## Crystals of space group I-4m2 compared by transverse speed of sound, estimated Vickers hardness and volume per atom

Using PET-OMat-S in UPET, we obtained the transverse speed of sound, estimated Vickers hardness and volume per atom of 18 crystals of space group I-4m2. The table shows them.

```
crystal      transverse speed of sound (km/s)  estimated Vickers hardness (GPa)  volume per atom (Å³)
AlIn2Sb3                                  2.0                              3.06                34.280
GaIn2Sb3                                  1.9                              2.93                34.308
Al5As2N3                                  3.7                              7.48                14.733
Al6GaSb7                                  2.6                              4.28                30.198
Al2GaSbAs2                                2.8                              5.07                25.788
Al3GaIn4As8                               2.5                              4.65                26.443
Ga3In5Sb8                                 1.9                              2.97                34.068
B3PN2                                     7.9                             31.19                 7.683
In3Sb2P                                   2.1                              3.36                32.977
Ga2InN3                                   3.7                             12.65                13.102
Ga2BP3                                    4.1                              9.60                17.480
AlB2Sb2P                                  2.9                              6.08                19.104
AlGa2Sb3                                  2.5                              4.50                30.089
Al5Sb3As2                                 2.8                              4.79                27.429
Al3SbAs2                                  3.0                              5.18                25.663
Ga5In3Sb8                                 2.0                              3.37                32.437
In3SbP2                                   2.2                              3.62                29.590
Ga2InP3                                   3.1                              6.11                22.638
```

The estimated Vickers hardness is highest for B3PN2, at 31.19 GPa, and lowest for GaIn2Sb3, at 2.93 GPa. A trend links the two properties. When the estimated Vickers hardness is higher, the volume per atom is usually smaller. An exception is AlIn2Sb3. Its estimated Vickers hardness of 3.06 GPa is higher than the 2.97 GPa of Ga3In5Sb8. Its volume per atom of 34.280 Å³ is larger than the 34.068 Å³ of Ga3In5Sb8. For the 3 crystals that contain nitrogen, the estimated Vickers hardness averages 17.11 GPa. The remaining crystals average 4.64 GPa.